Values of Poisson's ratio and density in crystals of two elements

Calculations with AM05, run in SIESTA, provide the Poisson's ratio and density of the 12 crystals of two elements below. The calculations do not produce the mean atomic mass. The formula alone determines it.

| crystal | structure | Poisson's ratio | density (g/cm³) | mean atomic mass (u) |
|---|---|---|---|---|
| InAg3 | Cu3Au type | 0.3723 | 10.04 | 109.61 |
| Nb2O5 | C2/m | 0.3316 | 4.51 | 37.97 |
| OsSi | P2_13 | 0.3271 | 13.67 | 109.16 |
| SrLa | WC type | 0.3008 | 4.48 | 113.27 |
| AlRh | CsCl type | 0.2917 | 8.19 | 64.95 |
| CsCl | CsCl type | 0.2651 | 3.97 | 84.18 |
| YSb | rock salt | 0.2596 | 6.09 | 105.33 |
| CsBr | CsCl type | 0.2498 | 4.42 | 106.41 |
| GaSb | wurtzite | 0.2404 | 5.44 | 95.74 |
| CsI | CsCl type | 0.2403 | 4.48 | 129.91 |
| SrO | rock salt | 0.2255 | 5.04 | 51.81 |
| HfSi2 | Fddd | 0.2000 | 8.31 | 78.22 |

In these crystals, the density does not follow the Poisson's ratio in any clear way. A similar Poisson's ratio does not mean a similar density: Nb2O5 has 0.3316 and 4.51 g/cm³, OsSi has 0.3271 and 13.67 g/cm³. The table places InAg3 at the top in Poisson's ratio with 0.3723 and HfSi2 at the bottom with 0.2000.